## Lattice parameter b and Debye temperature in crystals of space group Immm that contain sulfur, calculated values

Values of lattice parameter b and Debye temperature for 7 crystals of space group Immm that contain sulfur. They were calculated in VASP with PBEsol.

| crystal | b (Å) | elastic Debye temperature (K) |
|---|---|---|
| Cs2PtS2 | 7.3627 | 183.92 |
| Ba5Se4S | 6.5103 | 220.02 |
| Pb3SeS2 | 5.9782 | 220.99 |
| SnPb2Se2S | 6.0021 | 226.73 |
| Sc2TeS2 | 5.0562 | 329.29 |
| Ca5Se4S | 5.8332 | 353.33 |
| Mg5Se4S | 5.3980 | 416.64 |

There is a tendency here. Crystals with a larger lattice parameter b usually have a lower Debye temperature. SnPb2Se2S goes against this: its lattice parameter b is larger than that of Pb3SeS2 (6.0021 Å against 5.9782 Å), yet its Debye temperature is higher (226.73 K against 220.99 K). Debye temperature ranges from 183.92 K for Cs2PtS2 to 416.64 K for Mg5Se4S.